## Calculated density of states near the Fermi level and formation energy for crystals that contain tungsten

This table holds the density of states near the Fermi level and formation energy of 12 crystals that contain tungsten, calculated with PBE in VASP 6.6.1. I did not calculate the mean atomic mass. It is fixed by the formula of each crystal.

| crystal | structure | DOS within 0.2 eV of the Fermi level (states/eV per atom) | formation energy (eV/atom) | mean atomic mass (u) |
|---|---|---|---|---|
| RuWN | P4/nmm | 0.716 | -0.03 | 99.64 |
| CuW | R-3m | 0.640 | 0.41 | 123.69 |
| Ti2VWSi4 | Pmm2 | 0.510 | -0.35 | 55.36 |
| Zr3W3Bi2 | R32 | 0.494 | 0.29 | 155.39 |
| HfW3N4 | Cmmm | 0.475 | -0.27 | 98.25 |
| VWC | P3m1 | 0.472 | -0.34 | 82.26 |
| ZrHfWN3 | P3m1 | 0.440 | -1.11 | 82.60 |
| Nb4WCN4 | R3m | 0.435 | -0.69 | 62.35 |
| TaNbWC3 | I4mm | 0.396 | -0.35 | 82.29 |
| ZrHfNb2WN5 | Imm2 | 0.350 | -1.08 | 70.94 |
| HfTi2WC4 | C2/m | 0.303 | -0.71 | 63.26 |
| AlWN | P4/nmm | 0.278 | -0.07 | 74.94 |

Sorting by mean atomic mass roughly sorts by formation energy too, since higher mean atomic masses tend to come with higher formation energies. I note ZrHfWN3 against Ti2VWSi4 as an exception: the mean atomic mass is 82.60 u vs. 55.36 u, so the mean atomic mass of ZrHfWN3 is higher, while its formation energy, -1.11 eV/atom, is lower than the -0.35 eV/atom I get for Ti2VWSi4. Mean formation energy: -0.79 eV/atom for the 4 crystals that contain hafnium, -0.14 eV/atom for the others. CuW has the highest formation energy in the table, 0.41 eV/atom, and ZrHfWN3 has the lowest formation energy, -1.11 eV/atom.